Calculated density and volume per atom of crystals of space group Fmmm

The density and volume per atom shown here for 16 crystals of space group Fmmm are calculated values. VASP 6.6.1 was used, with PBE as the method. The mean atomic mass is derived from the formula of each crystal rather than calculated.

| crystal | density (g/cm³) | mean atomic mass (u) | volume per atom (Å³) |
|---|---|---|---|
| Si3F2 | 2.5 | 24.5 | 16.4 |
| Ti2C | 3.9 | 35.9 | 15.4 |
| HBr | 2.6 | 40.5 | 26.1 |
| Ge2F | 5.8 | 54.8 | 15.8 |
| Ti4Ru | 5.9 | 58.5 | 16.3 |
| Na2Te2H | 2.6 | 60.4 | 38.0 |
| Cu | 8.4 | 63.5 | 12.6 |
| Zn | 6.6 | 65.4 | 16.4 |
| BaSr2O2 | 3.0 | 68.9 | 38.4 |
| BaBe | 2.5 | 73.2 | 48.3 |
| Ti4Ta | 7.1 | 74.5 | 17.5 |
| Nb | 8.5 | 92.9 | 18.1 |
| Ag | 9.5 | 107.9 | 18.8 |
| In | 6.6 | 114.8 | 28.8 |
| Sn | 7.2 | 118.7 | 27.4 |
| Pb | 9.8 | 207.2 | 35.1 |

When the crystals are compared by mean atomic mass, those with the higher values are mostly found to have a higher density too. BaBe and Ge2F go against this. Although the mean atomic mass of BaBe (73.2 u) is higher than that of Ge2F (54.8 u), a lower density is obtained for BaBe: 2.5 g/cm³ against 5.8 g/cm³. The lower density of BaBe compared with Ge2F comes from the room its atoms take up: 48.3 Å³ per atom, against 15.8 Å³. Its atoms are heavier, but density is the mean atomic mass over the volume per atom, and here the difference in volume dominates. BaBe and Ti4Ta are almost alike in mean atomic mass (73.2 u, 74.5 u) but clearly apart in density (2.5 g/cm³, 7.1 g/cm³).